# Shear modulus, maximum zone-centre phonon frequency without LO shift and transverse speed of sound of crystals that contain titanium

The table lists shear modulus, maximum zone-centre phonon frequency without LO shift and transverse speed of sound for 11 crystals that contain titanium, calculated with PET-OMat-S in UPET.

| crystal | structure | shear modulus (GPa) | max. phonon at Γ, no LO shift (cm⁻¹) | transverse speed of sound (km/s) |
|---|---|---|---|---|
| TiV3O8 | Pmmm | 105 | 770.31 | 4.904 |
| TiNbAl6 | C2/m | 86 | 342.41 | 4.661 |
| Ca2TiNiO6 | P4/mmm | 86 | 725.97 | 4.525 |
| HfTi2NbN4 | C2/m | 132 | 561.62 | 3.979 |
| TiWSi2Ge2 | F222 | 113 | 394.35 | 3.720 |
| TiAlIrRu | P4mm | 108 | 396.82 | 3.176 |
| TiCo4Ir2W | Amm2 | 133 | 285.50 | 3.090 |
| TiAl4CoNi2 | Pm | 35 | 386.22 | 2.684 |
| TiGa2Ag | P4/mmm | 49 | 241.52 | 2.560 |
| TiW4 | C2/m | 90 | 269.46 | 2.360 |
| SrTiNi2Bi2 | R3m | 33 | 250.63 | 2.030 |

Of all entries, TiV3O8 has the highest maximum zone-centre phonon frequency without LO shift, 770.31 cm⁻¹, and TiGa2Ag the lowest maximum zone-centre phonon frequency without LO shift, 241.52 cm⁻¹. Crystals with a higher transverse speed of sound mostly have a higher maximum zone-centre phonon frequency without LO shift, with some exceptions. One exception: the transverse speed of sound of TiNbAl6 is higher than that of TiAlIrRu, 4.661 km/s against 3.176 km/s, yet its maximum zone-centre phonon frequency without LO shift, 342.41 cm⁻¹, is lower than 396.82 cm⁻¹.